Bulk modulus, mean nearest-neighbour distance and elastic constant C44 for crystals that contain ruthenium

The table below lists the bulk modulus, mean nearest-neighbour distance and elastic constant C44 of 7 crystals that contain ruthenium, all calculated with LDA in the unnamed code.

\begin{tabular}{lrrrr}
\hline
crystal & structure & bulk modulus (GPa) & mean nearest-neighbour distance (Å) & C44 (GPa) \\
\hline
Ba2TiRuO6 & P4/mmm & 203.77 & 2.1136 & 116.93 \\
La2MnRuO6 & Fm-3m & 214.79 & 2.0429 & 20.80 \\
TiRuPb2O6 & P4/mmm & 215.06 & 2.0903 & 81.73 \\
Ca2TiRuO6 & P4/mmm & 215.16 & 2.0478 & 66.78 \\
RuSi & P2\_13 & 237.53 & 2.3647 & 148.17 \\
AlRu2Mo & Heusler & 278.82 & 2.6050 & 121.31 \\
RuO2 & Pa-3 & 338.69 & 1.9568 & 187.81 \\
\hline
\end{tabular}

On the whole, a higher elastic constant C44 goes with a higher bulk modulus in this table. A case that runs against it is Ba2TiRuO6, whose elastic constant C44 of 116.93 GPa exceeds the 66.78 GPa of Ca2TiRuO6, while its bulk modulus of 203.77 GPa is lower than the value for Ca2TiRuO6, 215.16 GPa. The highest elastic constant C44 in the table is that of RuO2, at 187.81 GPa. At the other end stands La2MnRuO6, with 20.80 GPa.